Here are 13 crystals of space group Fm-3m, each with its Debye temperature and formation energy as calculated with PBEsol in CP2K. A calculation like this says nothing about whether each crystal can be made. A few of them are known only on paper.

```
crystal,elastic Debye temperature (K),formation energy (eV/atom)
Ca2SiGeO6,835.51,-2.5740
KLaTi2O6,684.99,-3.0879
Ba2ZrTiO6,574.48,-3.3106
Ba2TiRuO6,564.22,-2.5533
Ba2ZrNbO6,525.18,-3.1580
Ti6AlSnC2,517.21,-0.6429
Ba2TaGaO6,480.14,-2.8732
Ca6SiGeN2,453.25,-0.7583
Ca6SiSnN2,421.20,-0.7851
Ca6SiBiN2,407.31,-0.8887
Ca6AuSiN2,381.90,-0.7500
ZrNbPb2O6,356.12,-2.2961
Ca3Ga,230.50,-0.1099
```

Ca3Ga has the highest formation energy in the table, at −0.1099 eV/atom. Ba2ZrTiO6 has the lowest formation energy, at −3.3106 eV/atom. Crystals with a higher formation energy tend to have a lower Debye temperature. Ti6AlSnC2 and ZrNbPb2O6 run the other way. The formation energy of Ti6AlSnC2, at −0.6429 eV/atom, is higher than the −2.2961 eV/atom of ZrNbPb2O6, yet the Debye temperature of Ti6AlSnC2 is higher, at 517.21 K against 356.12 K. In the table, 7 crystals contain oxygen. Their mean formation energy is −2.8362 eV/atom, compared with −0.6558 eV/atom for the rest. Compare Ca2SiGeO6 and Ba2TiRuO6. Their formation energy is nearly equal, −2.5740 eV/atom and −2.5533 eV/atom, while their Debye temperature clearly differs, 835.51 K and 564.22 K.